Calculated values of distance to the site's neighbours and change in volume per atom: point defects in crystals that contain germanium

This entry collects distance to the site's neighbours and change in volume per atom for 10 point defects in crystals that contain germanium. The values come from PET-MAD-S 1.6 calculations carried out in UPET 0.3.1.

| crystal | crystal structure | defect | mean distance to neighbours (Å) | change in volume (%) |
|---|---|---|---|---|
| Hf4Co7Ge6 | Im-3m | Ti-doped, cell of 34 atoms | 2.7337 | −0.9 |
| MoSiGe | Pmn2_1 | 12.5% W | 2.6297 | 0.0 |
| Si3Ge2Sn | P3m1 | 16.7% Pb | 2.6366 | 0.6 |
| Ge | P6_3/mmc | 2.78% Sb, +1.5% biaxial strain in the (0001) plane | 2.6533 | 0.7 |
| CoNiGe2 | Pmc2_1 | 12.5% Li | 2.5908 | 1.0 |
| Zr2SiGe | Pmn2_1 | 25% Ga | 2.7924 | 1.1 |
| GeSn2Te2Se | Cm | 12.5% I | 3.2545 | 1.2 |
| Si3Ge11 | Cm | In-doped, cell of 28 atoms | 2.5707 | 1.6 |
| Sr2Al2GaGe | Pmm2 | Pb-doped, cell of 24 atoms | 2.6650 | 2.0 |
| Ge4Sn | I-4m2 | 12.5% Sb | 2.7713 | 6.9 |

In this table there is no clear relation between the change in volume per atom and the distance to the site's neighbours. Crystals that contain tin, of which there are 3, have a mean change in volume per atom of 2.9 %. The rest average 0.8 %.